# Computed band gaps for crystals that contain tin

Using GPAW with HSE06@PBE, we computed the band gaps of 14 crystals that contain tin, and the table reports the results. Relaxation of the crystal structures had been carried out earlier, with PBEsol. The mean atomic mass is given for reference and follows from the formula, not from the calculations.

| crystal | band gap (eV) | mean atomic mass (u) |
|---|---|---|
| Li2SnO3 (Cmc2_1) | 3.7 | 30.1 |
| Si3SnC4 (P-43m) | 2.5 | 31.4 |
| SnSiO4 (I4_1md) | 4.3 | 35.1 |
| SnSiO4 (F-43m) | 4.9 | 35.1 |
| SnSiO4 (C2/c) | 4.4 | 35.1 |
| MgSnO3 (C2/m) | 3.4 | 38.2 |
| Ge2SnO6 (C2) | 4.4 | 40.0 |
| Mg2Ge3Sn3O8 (Pm) | 1.4 | 46.9 |
| Si3Ge2Sn (Imm2) | 0.9 | 58.0 |
| ZrSnC2 (P-4m2) | 1.3 | 58.5 |
| Sn3N4 (P31c) | 1.4 | 58.9 |
| NbSn2BiO6 (Pmm2) | 2.5 | 63.5 |
| K2SnSe3 (P-1) | 2.5 | 72.3 |
| Sn2Pb4Te3Se3 (Cm) | 0.4 | 140.5 |

Of all entries, SnSiO4 (F-43m) shows the largest band gap and Sn2Pb4Te3Se3 the smallest, at 4.9 eV and 0.4 eV respectively. As a rule, though not without exceptions, the crystals with the larger band gaps show the lower mean atomic masses. Compared with Si3SnC4, Ge2SnO6 has a larger band gap (4.4 eV versus 2.5 eV) but a mean atomic mass that is higher (40.0 u versus 31.4 u), contrary to the general tendency.